Below are elastic constant C11, transverse speed of sound and elastic constant C13 of 13 crystals that contain tellurium. All values come from MACE-MPA-0 calculations run in MACE 0.3.16.

\begin{tabular}{lrrrr}
\hline
crystal & structure & C11 (GPa) & transverse speed of sound (km/s) & C13 (GPa) \\
\hline
CuGe3TeSe3 & P4/mmm & 135.2 & 2.30 & 22.9 \\
Y2TeO6 & R-3 & 76.6 & 2.71 & -23.2 \\
Zn6CdTe5Se2 & R3m & 75.7 & 1.90 & 26.1 \\
Na2TeO3 & P-3 & 73.6 & 2.03 & 7.2 \\
Mg2TeS & R3m & 71.9 & 2.28 & 32.4 \\
Mg2ZnBeTe4 & R3m & 71.4 & 2.02 & 28.6 \\
SrMgTe2 & P4/mmm & 70.0 & 2.25 & 15.9 \\
Pb3Te2S & I4/mmm & 63.0 & 1.60 & 14.1 \\
Mg6Te5Se & P3m1 & 59.3 & 1.87 & 26.1 \\
ZnCd2Te3 & P3m1 & 58.2 & 1.59 & 23.3 \\
Zn3HgTe2S2 & P3m1 & 53.8 & 1.39 & 27.7 \\
In2TeSe & P4/mmm & 52.7 & 1.58 & 27.2 \\
AlAgSnTe4 & I-4 & 33.9 & 1.56 & 21.4 \\
\hline
\end{tabular}

The transverse speed of sound ranges from 1.39 km/s for Zn3HgTe2S2 to 2.71 km/s for Y2TeO6. In most cases a higher elastic constant C11 comes with a higher transverse speed of sound. The comparison between Zn6CdTe5Se2 and SrMgTe2 breaks the pattern. The elastic constant C11 is 75.7 GPa for Zn6CdTe5Se2 and 70.0 GPa for SrMgTe2, but the transverse speed of sound of Zn6CdTe5Se2, 1.90 km/s, is lower than the 2.25 km/s found for SrMgTe2. The elastic constant C11 of Y2TeO6 is 76.6 GPa, that of Zn6CdTe5Se2 is 75.7 GPa, nearly the same. The transverse speed of sound is 2.71 km/s for Y2TeO6 but 1.90 km/s for Zn6CdTe5Se2.